The table lists electron affinity and ionisation energy for 12 films with (110) faces, calculated with PBEsol in SIESTA. All structures were first relaxed with PBE and then used as input.

\begin{tabular}{lrrrr}
\hline
crystal & crystal structure & film & electron affinity (eV) & ionisation energy (eV) \\
\hline
CsTlICl(110) & P4mm & 3.5 Å & 1.8 & 4.84 \\
Ba3ZnP2S(110) & P4/mmm & 6.6 Å & 1.9 & 2.82 \\
ScAlN2(110) & P4/mmm & 4.3 Å & 2.4 & 3.56 \\
ScN(110) & rock salt & 9.6 Å & 2.8 & 3.17 \\
TiC(110) & zinc blende & 10.0 Å & 3.0 & 3.23 \\
GaP(110) & zinc blende & 3.9 Å & 3.6 & 5.48 \\
GaAs(110) & zinc blende & 8.1 Å & 3.8 & 4.93 \\
GaN(110) & zinc blende & 9.7 Å & 4.2 & 5.71 \\
MgSnP2(110) & I-42d & 8.4 Å & 4.2 & 5.30 \\
TlAs(110) & zinc blende & 11.2 Å & 4.5 & 4.58 \\
GaInN2(110) & I-42d & 6.8 Å & 4.5 & 5.37 \\
In2Ge2O7(110) & C2/m & 10.6 Å & 5.9 & 7.23 \\
\hline
\end{tabular}

Of all entries, In2Ge2O7(110) shows the highest ionisation energy (7.23 eV) and Ba3ZnP2S(110) the lowest (2.82 eV). The data show a tendency for ionisation energy to increase with electron affinity: entries with a larger electron affinity mostly have a higher ionisation energy. Compared with GaP(110), TlAs(110) has a larger electron affinity (4.5 eV against 3.6 eV) but a lower ionisation energy (4.58 eV against 5.48 eV), contrary to the tendency.